## The effective hole mass, band gap and lattice parameter a of crystals of space group I4/mmm

Below are calculated values for 9 crystals of space group I4/mmm. The table gives the effective hole mass, band gap and lattice parameter a, computed with vdW-DF-cx in SIESTA 5.4.2. The formula alone gives the mean atomic mass. No calculation was needed for it.

\begin{tabular}{lrrrr}
\hline
crystal & hole mass (mₑ) & mean atomic mass (u) & band gap (eV) & a (Å) \\
\hline
Li4AgF5 & 1.020 & 23.06 & 0.6 & 3.1678 \\
Mg3Cd2O5 & 0.705 & 37.77 & 0.9 & 3.1891 \\
SrO2 & 2.451 & 39.87 & 2.8 & 3.5316 \\
Cu2CN2 & 0.806 & 33.42 & 0.3 & 3.5771 \\
Ca2SiO4 & 1.150 & 24.61 & 4.4 & 3.5856 \\
BaO2 & 2.974 & 56.44 & 2.3 & 3.7983 \\
Sr2TiO4 & 1.447 & 41.01 & 2.0 & 3.8815 \\
Li4AgBr5 & 0.497 & 53.52 & 1.9 & 3.9179 \\
K2NaCl3 & 1.905 & 34.59 & 5.1 & 4.3508 \\
\hline
\end{tabular}

Of all crystals in the table, BaO2 has the largest effective hole mass and Li4AgBr5 the smallest. As a tendency, the band gap is larger in crystals whose effective hole mass is larger. Compare Li4AgF5 with Li4AgBr5. The effective hole mass is 1.020 mₑ for Li4AgF5 and 0.497 mₑ for Li4AgBr5. The band gap is 0.6 eV for Li4AgF5 and 1.9 eV for Li4AgBr5, so it is smaller for the crystal with the larger effective hole mass.